### Young's modulus, effective electron mass and Poisson's ratio of crystals that contain niobium

Calculated Young's modulus, effective electron mass and Poisson's ratio for 6 crystals that contain niobium. Method: PBEsol. Code: unnamed code.

\begin{tabular}{lrrrr}
\hline
crystal & structure & Young's modulus (GPa) & electron mass (mₑ) & Poisson's ratio \\
\hline
Li2NbSbO6 & P4/m & 244 & 0.352 & 0.2361 \\
CsRbK2Nb4O12 & I4/mmm & 294 & 0.380 & 0.2377 \\
LaNbS4 & C2/c & 73 & 0.384 & 0.3343 \\
Li2TaNbO6 & P4/m & 253 & 0.445 & 0.2285 \\
TaNbBi2O8 & P2 & 148 & 1.317 & 0.3109 \\
ScNbS4 & I-4 & 14 & 1.549 & 0.2852 \\
\hline
\end{tabular}

The Poisson's ratio of LaNbS4 is the highest here, 0.3343. That of Li2TaNbO6 is the lowest, 0.2285. Trend: higher Poisson's ratio, lower Young's modulus. It holds for most rows, not all. CsRbK2Nb4O12 and Li2NbSbO6 go against this. Poisson's ratio: 0.2377 for CsRbK2Nb4O12, 0.2361 for Li2NbSbO6. Young's modulus: 294 GPa for CsRbK2Nb4O12, 244 GPa for Li2NbSbO6. So CsRbK2Nb4O12 has the higher Poisson's ratio but the higher Young's modulus.